I calculated the volumes per atom of 9 crystals that contain bismuth with PBE, using VASP, and the table lists the results. I did not calculate the mean atomic mass: it follows from the formula alone.

<table>
<tr><th>crystal</th><th>structure</th><th>volume per atom (Å³)</th><th>mean atomic mass (u)</th></tr>
<tr><td>Bi2Te3</td><td>P-3m1</td><td>37.9</td><td>160</td></tr>
<tr><td>Ru3Bi</td><td>Cu3Au type</td><td>16.4</td><td>128</td></tr>
<tr><td>PdBi</td><td>rock salt</td><td>23.5</td><td>158</td></tr>
<tr><td>BiTe3</td><td>P-3m1</td><td>37.1</td><td>148</td></tr>
<tr><td>Lu3Bi</td><td>Fm-3m</td><td>27.9</td><td>183</td></tr>
<tr><td>Bi3O</td><td>Pm-3n</td><td>25.8</td><td>161</td></tr>
<tr><td>K3Zn2Bi</td><td>P6/mmm</td><td>38.8</td><td>76</td></tr>
<tr><td>Si2Bi2Se</td><td>P4/mmm</td><td>24.8</td><td>111</td></tr>
<tr><td>Bi3O</td><td>Cu3Au type</td><td>25.4</td><td>161</td></tr>
</table>

I find the largest volume per atom for K3Zn2Bi and the smallest for Ru3Bi, at 38.8 Å³ and 16.4 Å³ respectively. Between volume per atom and mean atomic mass there is no evident link in these data.